**Maximum shift of a host atom and defect formation energy across point defects in crystals that contain indium, computed values**

Each of the 11 point defects in crystals that contain indium in the table was calculated with PBEsol in the unnamed code, and the columns give the maximum shift of a host atom and defect formation energy that came out.

```
crystal,crystal structure,defect,max. shift of a host atom (Å),defect formation energy (eV)
AlIn5N6,P3m1,"Al interstitial, cell of 37 atoms",1.925,2.26
GaIn3Sb2As2,Pm,"In interstitial, cell of 33 atoms",1.576,1.08
AlIn6As7,I-4m2,"As interstitial, cell of 29 atoms",0.966,2.46
Ga2In2Te5S,Cm,"Ga interstitial, cell of 31 atoms",0.923,0.73
AlIn7N8,Cm,"In interstitial, cell of 33 atoms",0.900,6.13
ZnIn2Te4,I-4,"In vacancy (site 1 of 2), cell of 34 atoms",0.508,2.83
Al2In2P3N,P3m1,"N-on-P antisite (next to 4 Al), cell of 32 atoms",0.372,-0.04
GaInO3,Cm,"In vacancy (4-fold site), cell of 29 atoms",0.285,7.92
InNi3Sn2,P6/mmm,"Sn vacancy, cell of 35 atoms",0.264,2.31
Ga3InN4,P6_3mc,"Ga-on-In antisite, cell of 48 atoms",0.152,-1.19
Y3Sc4InN8,Pmmm,"Y vacancy (site 2 of 3), cell of 31 atoms",0.139,9.30
```

For this set of crystals there is no obvious connection between the defect formation energy and the maximum shift of a host atom. Sorted from the largest maximum shift of a host atom to the smallest maximum shift of a host atom, the list starts with the Al interstitial in AlIn5N6 at 1.925 Å and ends with the Y vacancy in Y3Sc4InN8 at 0.139 Å. We treat the defects as neutral, and the defect energies assume that atoms are exchanged with the pure elements.